**Calculated Debye temperature, volume per atom, estimated Vickers hardness and bulk modulus of crystals that contain arsenic**

This page gathers Debye temperature, volume per atom, estimated Vickers hardness and bulk modulus for 7 crystals that contain arsenic. None of these numbers are measured. They come from PBEsol calculations run in VASP.

| crystal | structure | elastic Debye temperature (K) | volume per atom (Å³) | estimated Vickers hardness (GPa) | bulk modulus (GPa) |
|---|---|---|---|---|---|
| Al3SbAsP | Cm | 370.17 | 23.96 | 5.58 | 69.18 |
| Al5SbAs4 | R3m | 354.21 | 24.13 | 5.52 | 67.26 |
| B3AsP2 | Cmc2_1 | 889.82 | 12.21 | 22.79 | 159.97 |
| Al3GaSb2As2 | Cmm2 | 311.69 | 25.90 | 5.11 | 61.09 |
| Ga4Sb2AsP | Pm | 303.26 | 24.69 | 5.70 | 60.93 |
| Ga4InSbAs4 | R3m | 282.72 | 24.99 | 5.10 | 61.12 |
| Al8SbAs7 | Pm | 358.22 | 23.64 | 5.49 | 69.23 |

The highest Debye temperature in the table belongs to B3AsP2 (889.82 K). The lowest Debye temperature belongs to Ga4InSbAs4 (282.72 K). On the whole, a higher Debye temperature goes with a smaller volume per atom in this table. Expect some exceptions.

Compare Al3SbAsP with Al8SbAs7: Al3SbAsP has a higher Debye temperature (370.17 K versus 358.22 K), and still its volume per atom of 23.96 Å³ is larger than the 23.64 Å³ of Al8SbAs7. Averaged over the 3 crystals that contain phosphorus, the Debye temperature is 521.08 K, compared with 326.71 K for the rest.